Using the unnamed code with PBEsol, the minimum optical phonon frequency, maximum zone-centre phonon frequency without LO shift and formation energy were calculated for 11 crystals of three elements, and the table below presents them side by side. The mean atomic mass given in the table is not a result of the calculations but follows directly from the chemical formula.

```
crystal     structure  min. optical phonon at Γ (cm⁻¹)  max. phonon at Γ, no LO shift (cm⁻¹)  mean atomic mass (u)  formation energy (eV/atom)
MgSiN2         Pna2_1                              212                                946.12                 20.10                       -1.28
PdSnH6            R-3                              -67                               1740.99                 28.90                        0.16
YScO3            R-3c                             -176                                695.75                 36.37                       -3.54
HfTiO4           C2/m                               35                                803.49                 48.39                       -3.29
YTi2N        P6_3/mmc                              -48                                567.52                 49.66                       -0.85
TaNbO5             Pm                             -164                                829.05                 50.55                       -2.78
ZnAgN        P6_3/mmc                               16                                432.83                 62.42                        0.51
WMoSi4           Imma                              162                                443.43                 65.36                       -0.53
Au3PS4          I-42m                              -35                                421.47                 93.77                        0.02
TaBiSe4          Cmmm                              -80                                233.02                117.64                       -0.33
HfRhBi   half-Heusler                              137                                188.02                163.46                       -0.66
```

- Of all the crystals in the table, PdSnH6 has the highest maximum zone-centre phonon frequency without LO shift, at 1740.99 cm⁻¹, whereas HfRhBi has the lowest maximum zone-centre phonon frequency without LO shift, at 188.02 cm⁻¹.
- As a tendency, the crystals whose mean atomic mass is higher show a lower maximum zone-centre phonon frequency without LO shift, even if a few do not fit.
- A counterexample is provided by TaNbO5, whose mean atomic mass of 50.55 u is higher than the 36.37 u of YScO3, while its maximum zone-centre phonon frequency without LO shift (829.05 cm⁻¹) is nevertheless higher than the 695.75 cm⁻¹ of YScO3.

The table lists phonon frequencies, and any negative value among them denotes an imaginary frequency. When such a value appears, the structure is not stable in the form considered.